Crystals of two elements: minimum direct gaps

Listed below are 9 crystals of two elements together with their minimum direct gaps. The values come from G0W0@PBE calculations performed in ABINIT. The crystal structures used here had previously been relaxed with PBE+D3(BJ). Of the quantities listed, the mean atomic mass is the one determined by the formula and not by the calculations.

\begin{tabular}{lrr}
\hline
crystal & mean atomic mass (u) & minimum direct gap (eV) \\
\hline
PtS2 (P6\_3mc) & 86.40 & 1.551 \\
HgO (P3\_221) & 108.29 & 2.297 \\
CdCl2 (P4\_2/nmc) & 61.10 & 4.685 \\
InSe (C2/m) & 96.90 & 1.525 \\
In2S3 (P-3m1) & 65.16 & 1.707 \\
SiS2 (I-42d) & 30.74 & 4.219 \\
TeSe (P3\_221) & 103.29 & 0.414 \\
ZnO (wurtzite) & 40.69 & 1.809 \\
MgCl2 (P-4m2) & 31.74 & 7.891 \\
\hline
\end{tabular}

Among the crystals listed, MgCl2 has the largest minimum direct gap, at 7.891 eV, while TeSe has the smallest, at 0.414 eV. A higher mean atomic mass usually goes with a smaller minimum direct gap in this table. A case that does not fit is the comparison of HgO (mean atomic mass 108.29 u, minimum direct gap 2.297 eV) with PtS2 (mean atomic mass 86.40 u, minimum direct gap 1.551 eV), where the higher mean atomic mass is accompanied by a larger minimum direct gap.